## Calculated Young's modulus, electronic permittivity, Poisson's ratio and effective hole mass for crystals of space group C2/m

Using the unnamed code and PBEsol, the Young's modulus, electronic permittivity, Poisson's ratio and effective hole mass were calculated for 9 crystals of space group C2/m. The results are tabulated below.

| crystal | Young's modulus (GPa) | electronic relative permittivity | Poisson's ratio | hole mass (mₑ) |
|---|---|---|---|---|
| CaMg2Hg3O6 | 70.8 | 4.9 | 0.371 | 1.244 |
| Ba2Nb2O7 | 42.3 | 3.3 | 0.368 | 2.589 |
| Y2Si2S7 | 57.2 | 6.4 | 0.312 | 0.783 |
| Ba5SeS4 | 63.8 | 5.1 | 0.264 | 0.552 |
| YSc2In2N5 | 273.5 | 9.3 | 0.254 | 0.657 |
| Ca2Mg4Te3S3 | 66.9 | 6.7 | 0.242 | 0.390 |
| Ca2Mg4TeS5 | 103.2 | 6.0 | 0.236 | 0.400 |
| Sc4AlGaN6 | 351.6 | 9.4 | 0.230 | 0.432 |
| YAl4N5 | 314.1 | 6.5 | 0.219 | 0.501 |

Of all entries, Sc4AlGaN6 shows the highest electronic permittivity (9.4). At the other end stands Ba2Nb2O7, with 3.3. A higher Poisson's ratio usually goes with a lower electronic permittivity in this table.

The trend does not hold for YSc2In2N5 and Ca2Mg4TeS5. Although the Poisson's ratio of YSc2In2N5 is higher (0.254 compared with 0.236), its electronic permittivity of 9.3 is higher than the 6.0 of Ca2Mg4TeS5. Averaged over the 3 crystals that contain nitrogen, the electronic permittivity is 8.4. The remaining crystals average 5.4.